Listed below are 11 point defects in crystals that contain palladium together with their defect formation energy and maximum shift of a host atom. All values were calculated with PET-OMat-S using UPET.

| crystal | crystal structure | defect | defect formation energy (eV) | max. shift of a host atom (Å) |
|---|---|---|---|---|
| TiPdGe | P-62m | Ge vacancy (next to 3 Pd and 6 Ti), cell of 26 atoms | 2.6 | 0.6 |
| NiPdSiGe | Pm | Ge-on-Pd antisite (site 1 of 2), cell of 32 atoms | 2.4 | 0.2 |
| PdSb2 | Pa-3 | Sb-on-Pd antisite, cell of 24 atoms | 2.0 | 0.2 |
| NbCuPd6 | P4/mmm | Pd vacancy (next to 4 Nb and 8 Pd), cell of 31 atoms | 1.7 | 0.1 |
| CoNi9Pd2 | P4/mmm | Ni vacancy (site 2 of 4), cell of 47 atoms | 1.2 | 0.1 |
| Ni3Pd2 | I4/mmm | Ni vacancy (next to 4 Ni and 8 Pd), cell of 24 atoms | 1.1 | 0.0 |
| LiGaPd2 | Heusler | Pd-on-Li antisite, cell of 32 atoms | 0.9 | 0.1 |
| CuPd | CsCl type | Pd-on-Cu antisite, cell of 32 atoms | 0.8 | 0.1 |
| AuPd | R-3m | Au vacancy, −0.5% biaxial strain in the (0001) plane, cell of 31 atoms | 0.7 | 0.1 |
| Cu2AuPd6Sn3 | Pmmm | Cu vacancy, cell of 23 atoms | 0.4 | 0.1 |
| PdPt | R-3m | Pd-on-Pt antisite, cell of 32 atoms | 0.0 | 0.0 |

Of all crystals in the table, the Pd-on-Pt antisite in PdPt has the lowest defect formation energy (0.0 eV) and the Ge vacancy in TiPdGe the highest (2.6 eV). Crystals with a higher defect formation energy tend to have a larger maximum shift of a host atom as well. The Ni vacancy in Ni3Pd2 and the Cu vacancy in Cu2AuPd6Sn3 go against this. Although the defect formation energy of the Ni vacancy in Ni3Pd2 (1.1 eV) is higher than that of the Cu vacancy in Cu2AuPd6Sn3 (0.4 eV), a smaller maximum shift of a host atom is obtained for the Ni vacancy in Ni3Pd2: 0.0 Å against 0.1 Å. Defect energies are for neutral defects, with atoms exchanged with the pure elements.